# Calculated gap between filled and empty levels and defect formation energy of point defects in crystals that contain oxygen

The gap between filled and empty levels and defect formation energy below were calculated for 13 point defects in crystals that contain oxygen with PBE, using CP2K.

```json
[
  {"crystal": "SiO2", "crystal structure": "Pna2_1", "defect": "O vacancy (site 2 of 2), cell of 23 atoms", "gap between filled and empty levels (eV)": 5.9, "defect formation energy (eV)": 0.9},
  {"crystal": "Si2GeO6", "crystal structure": "C2", "defect": "O interstitial, cell of 37 atoms", "gap between filled and empty levels (eV)": 3.8, "defect formation energy (eV)": 1.9},
  {"crystal": "ZrTiPb2O6", "crystal structure": "Imm2", "defect": "Ti-on-Zr antisite, cell of 40 atoms", "gap between filled and empty levels (eV)": 2.5, "defect formation energy (eV)": 0.9},
  {"crystal": "SiGeSn2O8", "crystal structure": "Cmm2", "defect": "O vacancy (site 1 of 4), cell of 23 atoms", "gap between filled and empty levels (eV)": 1.8, "defect formation energy (eV)": 3.4},
  {"crystal": "SiGe2SnO8", "crystal structure": "Pmmm", "defect": "O vacancy (next to 1 Si), cell of 35 atoms", "gap between filled and empty levels (eV)": 1.5, "defect formation energy (eV)": 2.9},
  {"crystal": "ZrHf3O8", "crystal structure": "Amm2", "defect": "Zr interstitial, cell of 25 atoms", "gap between filled and empty levels (eV)": 1.0, "defect formation energy (eV)": 4.3},
  {"crystal": "TiO2", "crystal structure": "P4_2/mnm", "defect": "N interstitial, cell of 25 atoms", "gap between filled and empty levels (eV)": 1.0, "defect formation energy (eV)": 4.5},
  {"crystal": "Lu2TaNbSi4O16", "crystal structure": "P-4m2", "defect": "O vacancy (site 1 of 4), cell of 23 atoms", "gap between filled and empty levels (eV)": 0.9, "defect formation energy (eV)": 4.9},
  {"crystal": "Ti2N2O", "crystal structure": "Cmc2_1", "defect": "N interstitial, cell of 31 atoms", "gap between filled and empty levels (eV)": 0.5, "defect formation energy (eV)": 2.4},
  {"crystal": "Al2O3", "crystal structure": "C2/m", "defect": "H interstitial, cell of 61 atoms", "gap between filled and empty levels (eV)": 0.0, "defect formation energy (eV)": 3.1},
  {"crystal": "In2CdO4", "crystal structure": "spinel", "defect": "In-on-Cd antisite, cell of 28 atoms", "gap between filled and empty levels (eV)": 0.0, "defect formation energy (eV)": -0.4},
  {"crystal": "InAgO2", "crystal structure": "R-3m", "defect": "H interstitial, cell of 29 atoms", "gap between filled and empty levels (eV)": 0.0, "defect formation energy (eV)": 0.3},
  {"crystal": "KNbO3", "crystal structure": "Amm2", "defect": "O vacancy (6-fold site), cell of 29 atoms", "gap between filled and empty levels (eV)": 0.0, "defect formation energy (eV)": 5.1}
]
```

Averaged over the 5 crystals that contain silicon, the gap between filled and empty levels is 2.8 eV. Over the remaining crystals it is 0.6 eV. Sorting by gap between filled and empty levels leaves the defect formation energy without a clear pattern.

Each defect is neutral, and its energy refers to exchange of atoms with the pure elements.